Computed formation energy and bulk modulus of crystals that contain iron

This entry collects the formation energy and bulk modulus of 11 crystals that contain iron. All values come from PET-OMat-S calculations run in UPET 0.3.1.

```
crystal            formation energy (eV/atom)  bulk modulus (GPa)
Fe2Ni9Pt (P-3m1)                        -0.07               184.3
Mn3Fe8Co (R32)                           0.04               175.2
FePtB2 (Amm2)                           -0.08               231.9
MnFe2Ni3 (P4/mmm)                       -0.04               153.7
FeCoNi9Pt (P3m1)                        -0.04               188.7
FeNiPt (P3m1)                           -0.07               194.1
MnFe3B2 (Fmm2)                          -0.31               155.4
AlFe3H (Pm-3m)                          -0.18               152.0
FeCo2NiB4 (Amm2)                        -0.33               279.4
Mn2Fe3Ni4Pt3 (Pm)                       -0.16               281.4
Ti2VFe3 (P-3m1)                         -0.32               188.5
```

At 0.04 eV/atom, the formation energy of Mn3Fe8Co is the highest listed, whereas that of FeCo2NiB4, at -0.33 eV/atom, is the lowest. Across these crystals, knowing the bulk modulus says little about the formation energy. With a bulk modulus of 188.7 GPa for FeCoNi9Pt and 188.5 GPa for Ti2VFe3, the two are close in this respect, whereas the formation energy is -0.04 eV/atom for FeCoNi9Pt and -0.32 eV/atom for Ti2VFe3. Taking only the 3 crystals that contain boron, the formation energy averages -0.24 eV/atom, whereas the others average -0.10 eV/atom.

Whether every one of these crystals can be synthesised is not something these calculations reveal, and some are known only as hypothetical structures.